## Density and mean nearest-neighbour distance for a set of crystals of two elements

For this exercise we took 9 crystals of two elements and calculated their density and mean nearest-neighbour distance with PBEsol, using GPAW. The results are in the table. Note for beginners: the mean atomic mass was obtained from the chemical formula alone, not from the calculations.

```
crystal    structure  mean atomic mass (u)  density (g/cm³)  mean nearest-neighbour distance (Å)
LuMg       CsCl type                   100              6.7                                3.183
AlIn          P4/mmm                    71              5.6                                3.020
Hf3Cu     Cu3Au type                   150             13.2                                2.984
LiHg2         P6/mmm                   136             10.9                                2.886
In3Te4         Fd-3m                   122              6.1                                2.875
Al6Fe           Cmcm                    31              3.5                                2.483
CoCu            Pmm2                    61              9.3                                2.452
Si3Sn           Imm2                    51              3.6                                2.414
YO       zinc blende                    52              4.9                                2.257
```

The density was highest for Hf3Cu at 13.2 g/cm³ and lowest for Al6Fe at 3.5 g/cm³. As a rule, a higher density went along with a higher mean atomic mass in this table. The rule was a tendency, and it had exceptions.

The trend did not hold for every pair. CoCu had the higher density (9.3 g/cm³ against 6.1 g/cm³), yet its mean atomic mass (61 u) was lower than that of In3Te4 (122 u). At first it may seem odd that In3Te4 was less dense than CoCu while having heavier atoms. The explanation was the space each atom occupied, 33.315 Å³ for In3Te4 against 10.940 Å³ for CoCu. Density is mean atomic mass divided by volume per atom, and here the volume won.